# Formation energy and mean nearest-neighbour distance for a set of crystals of four elements

The table below lists the calculated formation energy and mean nearest-neighbour distance of 12 crystals of four elements, obtained with PBE in GPAW. Mean atomic masses need no calculation of this kind, since they follow from the formula.

```
crystal      structure  formation energy (eV/atom)  mean nearest-neighbour distance (Å)  mean atomic mass (u)
NaZn2CuH6        Fm-3m                       0.327                                1.949                 22.33
Zn4GaCdOs2        R-3m                       0.327                                2.649                103.01
SnBiSbTe4        I-4m2                      −0.097                                3.100                137.12
ZnNiCuPd         F-43m                      −0.215                                2.562                 73.51
LaCeNi5Cu5        Amm2                      −0.258                                2.542                 74.19
BaMgCd4Sb4        P2/m                      −0.320                                2.972                109.83
Na2Pt4Se3S3         Cm                      −0.590                                2.505                 96.62
Hf2Nb4B3C2          C2                      −0.634                                2.232                 71.37
TaNb4C2N3           Pm                      −0.820                                2.237                 61.86
ZnCdPt2F12         P-1                      −1.699                                1.985                 49.75
Ca2TiSnO6       P4/mmm                      −2.553                                2.116                 34.27
BaTi2PbO6         P4mm                      −2.666                                2.048                 53.63
```

If the rows are compared pairwise, the one with the higher mean atomic mass usually also has the larger mean nearest-neighbour distance. Against the tendency, Na2Pt4Se3S3 combines a higher mean atomic mass than ZnNiCuPd (96.62 u against 73.51 u) with a mean nearest-neighbour distance that is smaller (2.505 Å against 2.562 Å).